### Numerical experiment: volume per atom and formation energy of crystals of space group P3m1

For each of 9 crystals of space group P3m1, the volume per atom and formation energy were calculated with PBEsol in SIESTA and entered in the table below.

| crystal | volume per atom (Å³) | formation energy (eV/atom) |
|---|---|---|
| NbVCN | 9.739 | −0.9770 |
| ZrTiMoN3 | 10.348 | −1.6246 |
| TaW2Mo3C6 | 10.411 | −0.2571 |
| NaCu4SO3 | 12.219 | −0.4867 |
| AgGaS2 | 18.687 | −0.5104 |
| Ga6As5P | 22.725 | −0.3314 |
| GePb2C | 25.324 | 1.0696 |
| BaGaSn4 | 28.396 | −0.3617 |
| In2SbAs | 31.688 | −0.1079 |

In2SbAs shows the largest volume per atom in the table (31.688 Å³), NbVCN the smallest (9.739 Å³). Sorting the table by formation energy shows the volume per atom increasing for the most part. A departure from this is found for TaW2Mo3C6 and AgGaS2. Although the formation energy of TaW2Mo3C6 is higher (−0.2571 eV/atom versus −0.5104 eV/atom), its volume per atom is smaller (10.411 Å³ versus 18.687 Å³).